Calculated density of states near the Fermi level and work function of films that contain gold

For 11 films that contain gold I ran LDA calculations in GPAW 26.7.0. The table shows the resulting density of states near the Fermi level and work function. The crystal structures come from a prior PBEsol relaxation.

| crystal | crystal structure | film | DOS within 0.2 eV of the Fermi level (states/eV per atom) | work function (eV) |
|---|---|---|---|---|
| Na2Au(101) | I4/mcm | 11.0 Å | 0.309 | 3.0 |
| Ga4Au3Sb2(111) | – | 10 Å, Sb at the surface | 0.337 | 4.4 |
| Au4Pd(001) | C2/m | 18.0 Å | 0.351 | 5.4 |
| InAu2Sb(100) | Pmmn | 6.6 Å | 0.365 | 4.7 |
| MnAu4(110) | I4/m | 13.7 Å | 0.382 | 5.1 |
| InAu3(100) | – | 7 Å, Au at the surface | 0.386 | 5.0 |
| GaInAu2Ge(0001) | – | 13 Å, Ge at the surface | 0.450 | 4.6 |
| AuSn(10-10) | NiAs type | 11.3 Å | 0.509 | 4.5 |
| ZrHfAu(001) | – | 12 Å, Zr at the surface | 1.161 | 4.2 |
| Au2Pd3(111) | – | 11 Å, Au at the surface | 1.220 | 5.6 |
| Hf2Au(001) | – | 12 Å, Hf at the surface | 1.381 | 4.3 |

Hf2Au(001) has the highest density of states near the Fermi level in the table at 1.381 states/eV per atom, and Na2Au(101) has the lowest density of states near the Fermi level at 0.309 states/eV per atom. As far as I can tell, the density of states near the Fermi level doesn't follow the work function here, in either direction.